Maximum atomic spin moment and volume per atom in a set of crystals that contain magnesium

The maximum atomic spin moment and volume per atom shown here for 7 crystals that contain magnesium were obtained by calculation, with PBE as the method and VASP as the program.

| crystal | max. spin moment of an atom (μB) | volume per atom (Å³) |
|---|---|---|
| Ca5Mg4Co2 (Pbam) | 1.00 | 26.6 |
| Mg10Ni3Pd (P6_3/mmc) | 0.00 | 18.1 |
| K2MgCrF6 (I4/mmm) | 3.67 | 14.4 |
| YMg2Ni9 (R-3m) | 0.25 | 13.3 |
| Mg2VIr5C2 (P4/mbm) | 0.11 | 13.1 |
| Mg2CrCo5B2 (P4/mbm) | 1.03 | 10.6 |
| MgFe3C2 (P6/mmm) | 0.50 | 9.8 |

In this set, the volume per atom does not follow the maximum atomic spin moment in any recognisable way. Of all the crystals listed, Ca5Mg4Co2 has the largest volume per atom (26.6 Å³) and MgFe3C2 the smallest (9.8 Å³).